### Net spin moments per atom of crystals that contain zirconium: calculated values

Calculations with rSCAN in VASP gave the net spin moments per atom shown below for 13 crystals that contain zirconium. Structures: relaxed in advance with PBEsol, not with the method used for these values. No calculation is needed for the mean atomic mass, which follows from the formula.

```
crystal,structure,net moment per atom (μB),mean atomic mass (u)
ZrNbVN3,Imm2,0.28,46
ZrHf2Cr3N6,Amm2,0.70,57
ZrRu2N3,I4/mmm,0.24,56
ZrHfCr4N6,P3m1,0.85,47
Zr2VRu3Si3,Amm2,0.19,69
Sr2ZrRuO6,P4/mmm,0.20,46
Zr2HfTiSe8,Pmm2,0.07,87
Zr2TiNbO8,Pmmm,0.04,38
Zr2Ti2CrN5,Immm,0.29,40
ZrHfTiNbO8,Pmmm,0.04,45
ZrCo2Sn,Heusler,0.50,82
Zr2HfVN4,Pmm2,0.26,58
Sr2ZrOsO6,P4/mmm,0.20,55
```

The mean atomic mass does not follow the net spin moment per atom in any clear way here. For the 3 crystals that contain chromium, the mean net spin moment per atom is 0.61 μB, compared with 0.20 μB for the others.